For 18 crystals of space group I4mm, the table gives the density of states near the Fermi level and formation energy obtained from PBEsol calculations in Quantum ESPRESSO. The mean atomic mass is not a calculated result but follows from the formula.

| crystal | DOS within 0.2 eV of the Fermi level (states/eV per atom) | mean atomic mass (u) | formation energy (eV/atom) |
|---|---|---|---|
| ZrNbPb2O6 | 0.374 | 69.45 | -2.29 |
| VWO5 | 0.314 | 44.97 | -2.13 |
| HfTi2N2O | 0.462 | 53.04 | -2.12 |
| Hf2Ti2VN5 | 0.467 | 57.37 | -1.76 |
| ZrHf2CN2 | 0.240 | 81.37 | -1.69 |
| ZrTi2CN2 | 0.329 | 37.83 | -1.61 |
| Ti2Nb2VN5 | 0.511 | 40.25 | -1.49 |
| Hf2TiC2N | 0.225 | 73.81 | -1.32 |
| LaNi2SiGe | 0.781 | 71.40 | -0.77 |
| BaCu2AsP | 0.474 | 74.06 | -0.55 |
| CoNiIrSi6 | 0.282 | 53.15 | -0.53 |
| TiAl2Co2 | 0.722 | 43.94 | -0.49 |
| Al2NiAgRu | 0.383 | 64.32 | -0.42 |
| Al3CuPt | 0.300 | 67.91 | -0.42 |
| HfW2Si3Ge3 | 0.239 | 94.26 | -0.28 |
| Ti3Al2Cu2 | 0.703 | 46.38 | -0.27 |
| NiCu3Ru | 1.002 | 70.08 | 0.17 |
| W2MoSi3C3 | 0.381 | 64.88 | 0.29 |

Across this set, the formation energy does not follow the density of states near the Fermi level in any clear way. With a density of states near the Fermi level of 0.240 states/eV per atom for ZrHf2CN2 and 0.239 states/eV per atom for HfW2Si3Ge3, the two are almost alike in this respect, while their formation energies of -1.69 eV/atom and -0.28 eV/atom differ clearly.